### Table of band gap and lattice parameter a: crystals of space group P4_2/mnm that contain oxygen

I computed the band gap and lattice parameter a for 9 crystals of space group P4_2/mnm that contain oxygen with LDA, using CP2K 2026.2, and collect the results in the following table.

| crystal | band gap (eV) | a (Å) |
|---|---|---|
| VO2 | 0.00 | 4.53 |
| BiO2 | 0.00 | 5.07 |
| MnO2 | 0.00 | 4.34 |
| CrO2 | 0.00 | 4.38 |
| ZnO | 0.73 | 5.47 |
| SnO2 | 1.08 | 4.70 |
| TiO2 | 1.78 | 4.54 |
| GeO2 | 1.98 | 4.37 |
| ZrO2 | 3.51 | 4.81 |

The lattice parameter a is nearly the same for VO2 and TiO2 (4.53 Å and 4.54 Å), yet their band gaps differ clearly: 0.00 eV and 1.78 eV. I looked for a connection between the lattice parameter a and the band gap but see none that is clear.